**Calculated volume per atom, formation energy and density for crystals of space group P4mm**

The table contains 20 crystals of space group P4mm together with their volume per atom, formation energy and density, which were calculated with PET-OMat-S in UPET 0.3.1.

| crystal | volume per atom (Å³) | formation energy (eV/atom) | density (g/cm³) |
|---|---|---|---|
| Ti2Ta2NiIr5 | 15.320 | -0.545 | 16.0 |
| Fe2Co3Au3 | 13.964 | 0.097 | 13.1 |
| Co3Ni3Pt2 | 12.123 | -0.076 | 12.7 |
| ZrInCoAu | 18.285 | -0.270 | 10.5 |
| CuRhMo2 | 14.500 | 0.109 | 10.3 |
| NiPtRu3Si5 | 12.801 | -0.446 | 9.0 |
| Al3CuPtRh | 13.881 | -0.745 | 8.8 |
| Cd2Co3Ni3N2 | 11.460 | -0.041 | 8.8 |
| TiCoCuPd | 13.360 | -0.324 | 8.6 |
| Cr3CoNiPd | 12.578 | 0.230 | 8.4 |
| Nb2CrMoN2 | 12.005 | -0.699 | 8.3 |
| TiAlRhRu | 14.175 | -0.891 | 8.2 |
| Zn2Ni2SbAs | 15.253 | -0.108 | 8.1 |
| NbCr2RuC2 | 11.316 | 0.090 | 7.9 |
| Cu3Te2 | 19.822 | -0.045 | 7.5 |
| Al3Ni2Cu3 | 12.587 | -0.221 | 6.4 |
| Zn2HgSbP | 25.489 | 0.115 | 6.3 |
| Sr2GaAsN4 | 14.558 | -0.322 | 5.4 |
| CoNiRu2Si8 | 14.137 | -0.354 | 5.3 |
| In2Ag2IBr2Cl | 37.726 | -0.576 | 4.2 |

The density and the volume per atom did not appear to be related in any clear way. Each density followed from the mean atomic mass divided by the volume per atom. Since the masses were in u and the volumes in Å³, the values were multiplied by 1.6605 to get g/cm³.